The values of band gaps shown here for 13 crystals of space group P-6m2 were obtained from calculations with LDA, run in ABINIT. Before these calculations, all structures were relaxed with r2SCAN+D3(BJ). The mean atomic mass is not a result of the calculations, but follows directly from the chemical formula.

```
crystal	band gap (eV)	mean atomic mass (u)
WMoSe4	0.8	99.28
InSe	0.2	96.90
GaTlS2	0.3	84.56
TaWS4	0.0	82.17
GaSe	0.7	74.35
InS	0.6	73.44
TaSnS4	0.0	71.32
TaMoS4	0.0	67.52
TaNbS4	0.0	67.02
GaInS2	0.9	62.17
AlSe	1.1	52.98
Al3B5N8	2.4	15.44
B6PN5	0.2	13.82
```

Knowing the mean atomic mass of a crystal in this set says little about its band gap. The mean band gap is 0.0 eV for the 4 crystals that contain tantalum and 0.8 eV for all other entries.

With LDA, calculated band gaps tend to be smaller than measured values.